## Longitudinal speed of sound and lattice parameter a across a set of crystals of space group Pm-3m that contain oxygen

In the following table, 9 crystals of space group Pm-3m that contain oxygen are compared by their longitudinal speed of sound and lattice parameter a. These values come from calculations with PBEsol in GPAW 26.7.0.

| crystal | longitudinal speed of sound (km/s) | a (Å) |
|---|---|---|
| Ba4Se3O | 3.9 | 6.3931 |
| Ca4Se3O | 5.4 | 5.6882 |
| Ca4SeO3 | 6.8 | 5.1590 |
| Sr3PbO | 4.0 | 5.1239 |
| Sr3SnO | 4.5 | 5.1011 |
| Ca3SnO | 5.7 | 4.7830 |
| Ca3CdO4 | 6.9 | 4.7501 |
| Mg4SeO3 | 7.6 | 4.6509 |
| Mg3CuO4 | 8.5 | 4.2073 |

Crystals with a larger lattice parameter a mostly have a lower longitudinal speed of sound, although this is a tendency and not a strict rule. Ca4Se3O and Sr3PbO go against this tendency. Ca4Se3O has the larger lattice parameter a of the two (5.6882 Å against 5.1239 Å), but its longitudinal speed of sound (5.4 km/s) is higher than that of Sr3PbO (4.0 km/s).